Calculations with HSE03 in the unnamed code give the minimum direct gaps for the 8 crystals with the wurtzite structure in the table below. The crystal structures used here had been relaxed beforehand with PBEsol. The mean atomic mass column is read off the formula of each crystal and was not calculated.

| crystal | minimum direct gap (eV) | mean atomic mass (u) |
|---|---|---|
| BN | 9.7 | 12.4 |
| MgO | 4.9 | 20.2 |
| AlN | 5.3 | 20.5 |
| ZnO | 2.3 | 40.7 |
| GaN | 3.0 | 41.9 |
| GaP | 2.0 | 50.3 |
| CdO | 0.9 | 64.2 |
| InN | 0.5 | 64.4 |

Crystals with a higher mean atomic mass mostly have a smaller minimum direct gap. AlN and MgO go against the tendency. Although the mean atomic mass of AlN is higher (20.5 u versus 20.2 u), its minimum direct gap is larger than that of MgO (5.3 eV versus 4.9 eV).